Table of volume per atom, formation energy and band gap for crystals that contain oxygen

I ran r2SCAN calculations in the unnamed code for 7 crystals that contain oxygen, and the table gives their volume per atom, formation energy and band gap. I did not calculate the mean atomic mass. It comes directly from the chemical formula.

| crystal | volume per atom (Å³) | mean atomic mass (u) | formation energy (eV/atom) | band gap (eV) |
|---|---|---|---|---|
| AuO (C2/c) | 16.020 | 106.48 | −0.12 | 0.0 |
| Ba3SnO5 (I4/mcm) | 18.456 | 67.86 | −2.53 | 2.0 |
| GaInO3 (R32) | 11.146 | 46.51 | −1.90 | 2.4 |
| TiAg2MoO6 (P4/mmm) | 11.648 | 45.56 | −1.80 | 0.0 |
| MoTeO6 (Cmmm) | 14.571 | 39.94 | −1.43 | 1.4 |
| MgVO2 (C2/m) | 9.566 | 26.81 | −2.59 | 1.6 |
| Al2O3 (R3m) | 9.026 | 20.39 | −3.20 | 5.1 |

Crystals with a higher formation energy mostly have a smaller band gap. GaInO3 does not follow this: its formation energy is higher than that of MgVO2 (−1.90 eV/atom against −2.59 eV/atom), yet its band gap is larger (2.4 eV against 1.6 eV).